This table covers 6 point defects in crystals that contain oxygen. It shows gap between filled and empty levels, outward shift of the neighbours and maximum shift of a host atom. These were computed with PBEsol, using GPAW 26.7.0.

| crystal | crystal structure | defect | gap between filled and empty levels (eV) | mean outward shift of neighbours (Å) | max. shift of a host atom (Å) |
|---|---|---|---|---|---|
| Ge3SnO8 | Immm | Ge vacancy (site 2 of 2), cell of 35 atoms | 0.00 | 0.098 | 0.2 |
| W3MoO12 | P4mm | Mo-on-W antisite (site 3 of 3), cell of 32 atoms | 0.12 | −0.008 | 0.0 |
| GeSn3O8 | P2/m | Ge-on-Sn antisite (site 2 of 2), cell of 24 atoms | 0.62 | −0.107 | 0.1 |
| SiGeO4 | P1 | Si vacancy (site 2 of 2), cell of 23 atoms | 1.07 | −0.251 | 0.4 |
| Mg3ZnSiGeO8 | P3m1 | O vacancy (site 3 of 4), cell of 27 atoms | 2.31 | −0.149 | 0.1 |
| CaSeO4 | I4_1/a | O vacancy, cell of 23 atoms | 2.94 | −0.111 | 0.2 |

The gap between filled and empty levels ranges from 0.00 eV for the Ge vacancy in Ge3SnO8 to 2.94 eV for the O vacancy in CaSeO4. As a rule, a larger gap between filled and empty levels comes with a smaller outward shift of the neighbours. The rule is not strict. The tendency does not hold for the O vacancy in CaSeO4 and the Si vacancy in SiGeO4. The gap between filled and empty levels is 2.94 eV for the O vacancy in CaSeO4 and 1.07 eV for the Si vacancy in SiGeO4. The outward shift of the neighbours is −0.111 Å for the O vacancy in CaSeO4 and −0.251 Å for the Si vacancy in SiGeO4, so larger for the O vacancy in CaSeO4.